The table lists distance to the site's neighbours and change in volume per atom for 12 point defects in crystals that contain selenium, calculated with MACE-MPA-0 in MACE 0.3.16.

```
crystal	crystal structure	defect	mean distance to neighbours (Å)	change in volume (%)
Zn4SeS3	Pm	8.33% Cl	2.61	0.487
In2Ni3Se2	R-3m	S-doped, cell of 28 atoms	2.17	-0.792
Zn2SeS	P3m1	25% I, +1% biaxial strain in the (0001) plane	2.77	2.423
CdAg2SnSeS3	Cm	Hg-doped, cell of 32 atoms	2.64	0.762
PbSe	rock salt	6.25% Ag	3.01	-1.989
Mg2Hg2TeSe3	P3m1	Bi-doped, cell of 32 atoms	2.79	0.448
GaInSe2	P4/mmm	As-doped, cell of 32 atoms	2.81	-1.274
Pb5Te4Se	I4/mmm	20% Sb	3.18	-1.847
Cd2SeS	R3m	As-doped, +0.5% biaxial strain in the (0001) plane, cell of 28 atoms	2.59	0.643
Mg2CdSe3	Cc	I-doped, cell of 36 atoms	3.02	1.125
GeSe2	I-42d	P-doped, cell of 24 atoms	2.30	-1.464
Ga2HgSe4	I-4	25% Bi	2.79	8.972
```

Of all entries, Ga2HgSe4 with 25% Bi has the largest change in volume per atom, 8.972 %, and PbSe with 6.25% Ag the smallest, −1.989 %. Sorting the entries by distance to the site's neighbours does not produce any recognizable order in change in volume per atom. The distance to the site's neighbours is almost equal for As-doped GaInSe2 (2.81 Å) and Ga2HgSe4 with 25% Bi (2.79 Å). The change in volume per atom, however, differs clearly: −1.274 % against 8.972 %.